This table holds calculated density and lattice parameter c for 7 crystals of space group P-42m that contain gold. The calculations used PBE as implemented in VASP.

| crystal | density (g/cm³) | c (Å) |
|---|---|---|
| Cu2AuAsS4 | 5.421 | 5.34 |
| Cu2AuAsSe4 | 6.267 | 5.68 |
| Zn3Al5Au4 | 8.274 | 5.99 |
| Al5Ga3Au4 | 8.278 | 6.06 |
| Cu2AuAsTe4 | 6.558 | 6.11 |
| Al5In3Au4 | 8.503 | 6.30 |
| Al5Au4Sn3 | 8.342 | 6.32 |

Where the lattice parameter c is larger, the density is usually higher too. One case against the trend: for Cu2AuAsTe4 the lattice parameter c is 6.11 Å and the density is 6.558 g/cm³, for Zn3Al5Au4 the lattice parameter c is 5.99 Å and the density is 8.274 g/cm³. The larger lattice parameter c here comes with the lower density.